**Density and mean nearest-neighbour distance of crystals that contain nitrogen**

This table lists the density and mean nearest-neighbour distance of 9 crystals that contain nitrogen. The values were calculated with PET-OMat-S+D3(BJ) in UPET. The mean atomic mass depends only on the chemical formula. It is therefore not a calculated property.

| crystal | mean atomic mass (u) | density (g/cm³) | mean nearest-neighbour distance (Å) |
|---|---|---|---|
| KLaBrN (R3m) | 68 | 4.531 | 2.7722 |
| Sc5Ga2N7 (R-3m) | 33 | 5.101 | 2.1979 |
| Sc2GaN3 (C2/c) | 34 | 5.190 | 2.1786 |
| Al3Ga2InN6 (P3m1) | 35 | 5.000 | 1.9236 |
| Al2GaN3 (C222) | 28 | 4.253 | 1.9020 |
| V3In3N8 (P-6) | 44 | 4.884 | 1.8562 |
| Na2TaNO6 (R32) | 34 | 3.912 | 1.6846 |
| AlBAsN (Amm2) | 32 | 3.240 | 1.6711 |
| Si2CN4 (Aea2) | 18 | 2.225 | 1.4971 |

In most cases, a higher density goes with a larger mean nearest-neighbour distance. The trend does not hold for Sc2GaN3 and KLaBrN. Sc2GaN3 has a density of 5.190 g/cm³, while KLaBrN has 4.531 g/cm³. However, Sc2GaN3 has a mean nearest-neighbour distance of 2.1786 Å, which is smaller than the 2.7722 Å of KLaBrN. Sc2GaN3 has a density of 5.190 g/cm³. This is the highest density in the table. Si2CN4 has the lowest density, at 2.225 g/cm³. Of the crystals in the table, 4 contain gallium. Their mean density is 4.886 g/cm³. The mean density of all others is 3.758 g/cm³.